**Worked example on crystals of space group Pm that contain silicon: density, transverse speed of sound and shear modulus**

Using UPET with PET-OMAD-S, the density, transverse speed of sound and shear modulus were calculated for each of 11 crystals of space group Pm that contain silicon, and the table records the results.

```
crystal	density (g/cm³)	transverse speed of sound (km/s)	shear modulus (GPa)
ZrTa3Si4	9.976	3.028	91.5
HfTi2WSi4	7.968	3.554	100.7
ZrHfTi2Si2Ge2	7.221	3.340	80.5
ZrTi3Si2Ge2	5.739	3.789	82.4
TiNbMo2Si8	5.557	3.937	86.1
ZrTiMo2Si8	5.346	3.588	68.8
SiGe10Sn	5.156	2.624	35.5
Si4GeSn2C5	5.041	4.549	104.3
ZrSi4GeN8	3.885	3.915	59.5
Si7GeC8	3.599	6.897	171.2
Si7C	2.524	4.846	59.3
```

The density was highest for ZrTa3Si4 and lowest for Si7C, with values of 9.976 g/cm³ and 2.524 g/cm³. Crystals with a higher transverse speed of sound mostly had a lower density, though the tendency was not strict. For HfTi2WSi4 compared with SiGe10Sn, the tendency was reversed. The transverse speed of sound was 3.554 km/s against 2.624 km/s, while the density was 7.968 g/cm³ against 5.156 g/cm³, so HfTi2WSi4 had the higher transverse speed of sound and still the higher density. Averaged over the 3 crystals that contain carbon, the density was 3.721 g/cm³. The remaining crystals averaged 6.356 g/cm³.